## Crystals that contain phosphorus: maximum atomic spin moment and volume per atom

Below are 10 crystals that contain phosphorus. The columns give their maximum atomic spin moment and volume per atom. These values come from PBE+U calculations in VASP 6.6.1. The mean atomic mass is a property of the formula. The calculations do not produce it.

| crystal | mean atomic mass (u) | max. spin moment of an atom (μB) | volume per atom (Å³) |
|---|---|---|---|
| Rb2Fe2P2O9 (P-1) | 32.57 | 4.2 | 18.4 |
| V3CuP4O16 (Pm) | 24.84 | 1.9 | 12.2 |
| Gd2Zn2P3 (C2/m) | 76.88 | 7.0 | 19.9 |
| VMn2P2O9 (I4cm) | 26.20 | 4.6 | 14.4 |
| CdCoPO5 (C2) | 35.29 | 3.0 | 13.6 |
| NaCrP2O7 (P2_1) | 22.63 | 2.9 | 12.3 |
| CsCoPO4 (P2_1) | 40.97 | 2.7 | 17.4 |
| Na2EuP2C (P2_1/c) | 45.32 | 6.7 | 23.9 |
| GdNi8P5 (Pmmn) | 55.83 | 6.9 | 12.5 |
| V2MnP2O10 (Fdd2) | 25.25 | 4.7 | 11.2 |

The mean atomic mass mostly grows with the maximum atomic spin moment. A few crystals may break this pattern. Compare V2MnP2O10 with CsCoPO4. The maximum atomic spin moment is larger for V2MnP2O10, at 4.7 μB against 2.7 μB. The mean atomic mass of V2MnP2O10, 25.25 u, is nevertheless lower than that of CsCoPO4, 40.97 u. Split the table by whether the crystals contain oxygen. The 7 that do have a mean maximum atomic spin moment of 3.4 μB. The rest have 6.9 μB.